We calculated surface energy and mean nearest-neighbour distance for 7 films with (10-11) faces with PET-OMat-S, using UPET. The table gives the results.

| crystal | crystal structure | film | surface energy (J/m²) | mean nearest-neighbour distance (Å) |
|---|---|---|---|---|
| ThCd2(10-11) | P6/mmm | 15.9 Å | 0.821 | 3.0715 |
| Ta6Al7(10-11) | R-3m | 8.7 Å | 1.914 | 2.6550 |
| CaSi2(10-11) | R-3m | 16.1 Å | 0.901 | 2.6162 |
| Ru(10-11) | hcp | 4.1 Å | 2.764 | 2.4954 |
| FeCu4(10-11) | R-3m | 6.6 Å | 1.762 | 2.4778 |
| Ni3S2(10-11) | R32 | 12.2 Å | 0.702 | 2.2211 |
| MoB2(10-11) | P6/mmm | 10.2 Å | 0.952 | 1.9174 |

In this set, the mean nearest-neighbour distance does not follow the surface energy in any clear way. ThCd2(10-11) has the largest mean nearest-neighbour distance in the table, 3.0715 Å. The smallest mean nearest-neighbour distance, 1.9174 Å, belongs to MoB2(10-11).